## Mean nearest-neighbour distance, minimum direct gap and density of crystals that contain zinc

The table below gathers 12 crystals that contain zinc and gives their mean nearest-neighbour distance, minimum direct gap and density, all calculated with optB86b-vdW in VASP 6.6.1.

| crystal | mean nearest-neighbour distance (Å) | minimum direct gap (eV) | density (g/cm³) |
|---|---|---|---|
| ZnTe (zinc blende) | 2.65 | 1.1 | 5.567 |
| Zn2CdSe3 (Imm2) | 2.50 | 0.8 | 5.334 |
| ZnTe (P6_422) | 2.69 | 0.3 | 6.160 |
| ZnCd3Se4 (P-43m) | 2.55 | 0.6 | 5.444 |
| Zn3PbTeSe2S (Pm) | 2.50 | 1.2 | 5.595 |
| ZnCd2Te3 (Imm2) | 2.72 | 0.7 | 5.665 |
| Zn5Se3S2 (I-4m2) | 2.40 | 1.4 | 4.806 |
| Zn2CdS3 (Imm2) | 2.37 | 1.5 | 4.371 |
| ZnSnS2 (R3m) | 2.44 | 1.2 | 4.168 |
| ZnSnTe2 (R3m) | 2.72 | 0.6 | 5.543 |
| ZnS (P6_222) | 2.38 | 1.6 | 4.530 |
| Mg2Zn3SeS4 (R3m) | 2.39 | 1.8 | 3.481 |

The mean nearest-neighbour distance and the minimum direct gap tend to pull in opposite directions: where the mean nearest-neighbour distance is larger, the minimum direct gap is usually smaller. The comparison between Mg2Zn3SeS4 and Zn2CdS3 breaks the pattern. The mean nearest-neighbour distance is 2.39 Å for Mg2Zn3SeS4 and 2.37 Å for Zn2CdS3, but the minimum direct gap of Mg2Zn3SeS4, 1.8 eV, is larger than the 1.5 eV found for Zn2CdS3.